In this example, w2dynamics 1.1.5 on the bands of Quantum ESPRESSO 7.5 and PBEsol+DMFT were used to calculate the maximum lasting d-shell moment and maximum instantaneous d-shell moment for 7 crystals of space group P4/mmm, and the results are collected in the table below. Before these calculations, the crystal structures had been relaxed with r2SCAN. DMFT describes the paramagnet at 600 K.

\begin{tabular}{lrr}
\hline
crystal & max. lasting moment of a d shell (μB) & max. instantaneous moment of a d shell (μB) \\
\hline
TiCrN2 & 2.466 & 2.8 \\
VIr & 0.320 & 1.9 \\
MnGa2 & 1.511 & 2.4 \\
MnAl2 & 1.287 & 2.3 \\
MnIn2 & 3.113 & 3.4 \\
TiAl & 0.309 & 1.7 \\
MgCuO2 & 0.916 & 1.0 \\
\hline
\end{tabular}

Looking down the column, MnIn2 has the largest maximum instantaneous d-shell moment in the table (3.4 μB), while MgCuO2 has the smallest (1.0 μB). As a general pattern, the maximum instantaneous d-shell moment tends to be larger where the maximum lasting d-shell moment is larger. Some crystals may not follow it. Not every pair follows it. Compare MgCuO2 and VIr: the maximum lasting d-shell moment of MgCuO2 is 0.916 μB, that of VIr is 0.320 μB, but for the maximum instantaneous d-shell moment we find 1.0 μB for MgCuO2 and 1.9 μB for VIr, so the maximum instantaneous d-shell moment of MgCuO2 is smaller. Of the crystals listed, 3 contain manganese. Their mean maximum instantaneous d-shell moment is 2.7 μB, while the others have a mean of 1.8 μB.